Computed outward shift of the neighbours, maximum shift of a host atom and defect formation energy for lanthanum vacancies

We calculated the outward shift of the neighbours, maximum shift of a host atom and defect formation energy of 11 lanthanum vacancies with SevenNet-l3i5 in SevenNet, and the results are listed below.

```
crystal    crystal structure                                                               defect  mean outward shift of neighbours (Å)  max. shift of a host atom (Å)  defect formation energy (eV)
LaNbO4                I4_1/a                                         La vacancy, cell of 23 atoms                                   0.2                          0.630                        13.976
La2O3                   Ia-3                           La vacancy (site 2 of 2), cell of 39 atoms                                   0.4                          0.462                        11.992
La5YO9                  P3m1                           La vacancy (site 3 of 5), cell of 44 atoms                                   0.4                          1.078                        11.805
Ba2LaNbO6               I4/m                                         La vacancy, cell of 39 atoms                                   0.0                          0.604                        11.033
La2CuO4                 Cmce                                         La vacancy, cell of 27 atoms                                   0.3                          0.626                         8.381
LaNi2Ge2              I4/mmm                                         La vacancy, cell of 24 atoms                                   0.0                          0.091                         3.767
La4B2N5                 C2/m                          La vacancy (10-fold site), cell of 32 atoms                                   0.1                          0.331                         3.575
La3Al11                 Immm                           La vacancy (site 2 of 2), cell of 27 atoms                                   0.0                          0.121                         3.056
LaGa6Pd               P4/mmm                                         La vacancy, cell of 31 atoms                                   0.0                          0.153                         2.960
LaPb3                 P4/mmm  La vacancy, +1% biaxial strain in the (001) plane, cell of 31 atoms                                  -0.1                          0.135                         2.322
La2Al2I             P6_3/mmc                                         La vacancy, cell of 29 atoms                                   0.0                          0.085                         1.973
```

If you sort the crystals by maximum shift of a host atom, the defect formation energy generally climbs along with it, if not at every single step. Not every crystal fits, though. The La vacancy in LaGa6Pd has a larger maximum shift of a host atom than the La vacancy in LaNi2Ge2 (0.153 Å against 0.091 Å), yet a lower defect formation energy (2.960 eV against 3.767 eV). The La vacancy in La2CuO4 and the La vacancy in La2O3 also go against the trend: the La vacancy in La2CuO4 has the larger maximum shift of a host atom (0.626 Å against 0.462 Å), yet its defect formation energy of 8.381 eV is lower than the 11.992 eV of the La vacancy in La2O3. The 5 crystals that contain oxygen have a mean maximum shift of a host atom of 0.680 Å. The others average 0.153 Å. Looking down the maximum shift of a host atom column, the largest value belongs to the La vacancy in La5YO9 (1.078 Å) and the smallest to the La vacancy in La2Al2I (0.085 Å).

All defects here are neutral. Their energies refer to atoms exchanged with the pure elements.